For each of 12 point defects in crystals that contain copper the table gives change in volume per atom and distance to the site's neighbours from PBE calculations run in GPAW 26.7.0.

| crystal | crystal structure | defect | change in volume (%) | mean distance to neighbours (Å) |
|---|---|---|---|---|
| Cu2O | Pn-3m | Cl-doped, cell of 24 atoms | 7.4 | 2.2267 |
| Cu | fcc | 12.5% Ag | 6.5 | 2.6305 |
| ZnCuS2 | P-4m2 | 25% In | 3.8 | 2.4754 |
| NaCuSe | Cmme | Cd-doped, +0.8% biaxial strain in the (110) plane, cell of 24 atoms | 3.0 | 2.9849 |
| SrCuP | P6_3/mmc | 12.5% Cd | 2.7 | 2.5348 |
| CsCu4As3 | P4/mmm | Sn-doped, cell of 32 atoms | 2.1 | 2.7324 |
| BaCu | P6_3/mmc | 25% Pd | 1.5 | 2.6187 |
| Be2Cu | cubic Laves | 12.5% Pd | 1.5 | 2.5489 |
| Al5CuMo2 | P4/mmm | 25% V | −0.5 | 2.7018 |
| BaGa4Cu3 | P4/mmm | 8.33% Co | −1.1 | 2.4856 |
| Cu5AgI6 | Pm | 16.7% Te | −1.5 | 2.5649 |
| Al2CuRh | P4/mmm | 25% Fe | −1.8 | 2.5307 |

Of all entries, Cl-doped Cu2O reaches the largest change in volume per atom, 7.4 %, while Al2CuRh with 25% Fe has the smallest change in volume per atom, −1.8 %. No pattern connecting change in volume per atom and distance to the site's neighbours emerges from this table.